The table below lists the volume per atom and formation energy of 14 crystals of two elements, calculated with optB88-vdW in VASP. Unlike the other columns, the mean atomic mass is taken from the formula rather than calculated.

| crystal | mean atomic mass (u) | volume per atom (Å³) | formation energy (eV/atom) |
|---|---|---|---|
| HfSe2 (P6_3/mmc) | 112 | 25.495 | −1.200 |
| AlNi2 (I4/mmm) | 48 | 11.585 | −0.458 |
| LiB (P6_3/mmc) | 9 | 10.832 | −0.251 |
| NbGe2 (I4/mmm) | 79 | 16.630 | −0.215 |
| Ta3Mo5 (Im-3m) | 128 | 16.533 | −0.158 |
| Ga3Rh (Cu3Au type) | 78 | 15.492 | −0.090 |
| Ti3Pb (P6_3/mmc) | 88 | 18.491 | −0.054 |
| Al3Cu (Cu3Au type) | 36 | 15.210 | −0.041 |
| InAg5 (P-62m) | 109 | 18.342 | −0.022 |
| Ti3Cu (Cu3Au type) | 52 | 15.467 | 0.002 |
| Zr3Cu (Cu3Au type) | 84 | 19.890 | 0.013 |
| Hf3Cu (Cu3Au type) | 150 | 19.263 | 0.065 |
| InSb (P4/nmm) | 118 | 28.710 | 0.125 |
| FeCu3 (Cu3Au type) | 62 | 12.066 | 0.226 |

The highest formation energy in the table belongs to FeCu3 (0.226 eV/atom), the lowest to HfSe2 (−1.200 eV/atom). Across these crystals, volume per atom shows no clear dependence on formation energy. The series Ti3Cu 0.002 eV/atom, Zr3Cu 0.013 eV/atom, Hf3Cu 0.065 eV/atom replaces one element by the next one down its group, and formation energy grows at each step.